## Computed bulk modulus, elastic constant C11, density and formation energy for crystals of three elements

Calculations with PET-OMat-S in UPET give the bulk modulus, elastic constant C11, density and formation energy of 13 crystals of three elements, collected in the table.

```
crystal   structure  bulk modulus (GPa)  C11 (GPa)  density (g/cm³)  formation energy (eV/atom)
FeAuTe2       P-3m1               62.05       96.5            9.937                        0.06
CrCo3Si4         R3              192.32      327.4            6.264                       -0.47
NiIrSi4      P4/mmm              160.76      226.3            6.961                       -0.44
Nb6AlIn        Pm-3              141.51      192.1            7.914                       -0.08
TiBeCo2     Heusler              184.75      320.9            6.668                       -0.44
Fe4Co5Ni     P4/mmm              177.69      216.3            8.441                       -0.02
TaCrN2         P3m1              202.91      268.6            9.051                       -0.67
Zr3NbC4       Pm-3m              231.48      487.6            6.838                       -0.83
NiPdGe2        Pmm2              121.95      132.5            8.749                       -0.26
Sc3GaN4      P4/mmm              190.17      386.3            4.834                       -1.45
V3In2N       P4_132              155.10      232.8            7.745                       -0.13
ZnNi2Ge     Heusler              146.12      161.8            8.646                       -0.23
MnFePd6       Fm-3m              153.07      197.5           10.459                       -0.18
```

A higher bulk modulus mostly goes with a higher elastic constant C11. Fe4Co5Ni departs from this trend: its bulk modulus of 177.69 GPa exceeds the 155.10 GPa of V3In2N, yet its elastic constant C11 of 216.3 GPa is lower than the 232.8 GPa of V3In2N. For the 3 crystals that contain iron, the elastic constant C11 averages 170.1 GPa, compared with 273.6 GPa for the rest.